### Calculated minimum optical phonon frequency and Debye temperature of crystals that contain nickel

Table 1 lists the minimum optical phonon frequency and Debye temperature of 13 crystals that contain nickel, calculated at the PBE level with CP2K 2026.2.

```
crystal	structure	min. optical phonon at Γ (cm⁻¹)	elastic Debye temperature (K)
TiNiGe	half-Heusler	235.3	470.80
Hf2NiRu	Heusler	116.6	259.04
CoNi2Ge6	I4/mmm	79.6	293.13
TaNiSi	half-Heusler	230.8	370.11
NiPtRu2	P4mm	106.1	440.91
HfNiSi	half-Heusler	237.4	408.32
LaNi2PbS6	Fm-3m	-146.5	192.18
GaCd2Ni3	P4/mmm	85.0	293.27
HfNiPb	half-Heusler	137.3	299.04
NiMo3	Cu3Au type	180.7	376.94
Ni3PtSiGe3	Pm	90.1	356.24
NiRuGe2	P2_1	103.3	368.04
NiP2	C2/c	133.9	523.77
```

Among the crystals listed, the highest Debye temperature is found for NiP2, at 523.77 K, while LaNi2PbS6 has the lowest, at 192.18 K. With few exceptions, the minimum optical phonon frequency is higher where the Debye temperature is higher. For NiPtRu2 and TaNiSi, the trend does not hold: the Debye temperature is 440.91 K for NiPtRu2 and 370.11 K for TaNiSi, whereas the minimum optical phonon frequency is 106.1 cm⁻¹ and 230.8 cm⁻¹, respectively, so the minimum optical phonon frequency of NiPtRu2 is lower. The table reports imaginary phonon frequencies with a negative sign. A structure showing one or more of them is unstable in its present form.